**Point defects in crystals that contain tungsten: maximum shift of a host atom, maximum gap near the Fermi level and outward shift of the neighbours**

Below are 10 point defects in crystals that contain tungsten. For each, the table gives maximum shift of a host atom, maximum gap near the Fermi level and outward shift of the neighbours, calculated with GFN1-xTB in tblite.

| crystal | crystal structure | defect | max. shift of a host atom (Å) | max. gap near the Fermi level (eV) | mean outward shift of neighbours (Å) |
|---|---|---|---|---|---|
| W2SeS3 | – | Se-on-S antisite (site 2 of 3), sheet, cell of 36 atoms | 0.037 | 2.2 | 0.000 |
| WMoS4 | – | Mo-on-W antisite, sheet, cell of 36 atoms | 0.035 | 1.6 | 0.032 |
| W4MoSe5S5 | Cm | S-on-Se antisite (site 4 of 5), cell of 30 atoms | 0.037 | 1.5 | 0.002 |
| WSeS | P-3m1 | Se-on-S antisite, cell of 24 atoms | 0.022 | 1.4 | 0.018 |
| W3MoSe6S2 | Pm | Mo-on-W antisite (site 2 of 3), cell of 24 atoms | 0.031 | 1.3 | 0.027 |
| WMoSeS3 | P3m1 | Se vacancy, cell of 23 atoms | 0.178 | 0.4 | -0.115 |
| WMoSe4 | P-6m2 | Se vacancy (next to 3 Mo), −1.6% biaxial strain in the (0001) plane, cell of 23 atoms | 0.214 | 0.4 | -0.124 |
| W4Se5S3 | Pm | S-on-W antisite (site 2 of 4), cell of 24 atoms | 0.100 | 0.4 | 0.001 |
| W2Se3S | P3m1 | S-on-W antisite (next to 6 Se), cell of 24 atoms | 0.132 | 0.3 | -0.005 |
| W4TeS7 | P3m1 | W vacancy (site 3 of 4), cell of 35 atoms | 0.309 | 0.2 | -0.033 |

- There is a tendency here. Crystals with a larger maximum shift of a host atom mostly show a smaller maximum gap near the Fermi level.
- Not every crystal fits. The Se-on-S antisite in W2SeS3 has a larger maximum shift of a host atom than the Se-on-S antisite in WSeS (0.037 Å against 0.022 Å), but a larger maximum gap near the Fermi level (2.2 eV against 1.4 eV).
- Maximum gap near the Fermi level spans from 0.2 eV for the W vacancy in W4TeS7 to 2.2 eV for the Se-on-S antisite in W2SeS3. So the Se-on-S antisite in W2SeS3 has the largest maximum gap near the Fermi level and the W vacancy in W4TeS7 the smallest maximum gap near the Fermi level.